For 11 elemental crystals, the Young's modulus, Fermi velocity and density of states near the Fermi level were calculated with optB86b-vdW in VASP. The results are given in the following table.

| crystal | structure | Young's modulus (GPa) | mean Fermi velocity (×10⁵ m/s) | DOS within 0.2 eV of the Fermi level (states/eV per atom) |
|---|---|---|---|---|
| Au | fcc | 61.97 | 13.3 | 0.288 |
| Cu | fcc | 143.35 | 11.1 | 0.297 |
| Na | bcc | 7.22 | 10.7 | 0.458 |
| W | bcc | 392.17 | 8.2 | 0.462 |
| Os | hcp | 658.04 | 7.8 | 0.612 |
| Mo | bcc | 315.81 | 7.8 | 0.631 |
| Ru | fcc | 476.29 | 6.8 | 1.080 |
| Co | fcc | 281.40 | 3.7 | 1.175 |
| Ta | bcc | 185.59 | 6.0 | 1.335 |
| Ti | fcc | 99.40 | 3.5 | 1.679 |
| Pd | hcp | 110.42 | 2.5 | 2.377 |

From these data, no systematic connection between Fermi velocity and Young's modulus can be identified. The Young's modulus ranges from 7.22 GPa for Na to 658.04 GPa for Os.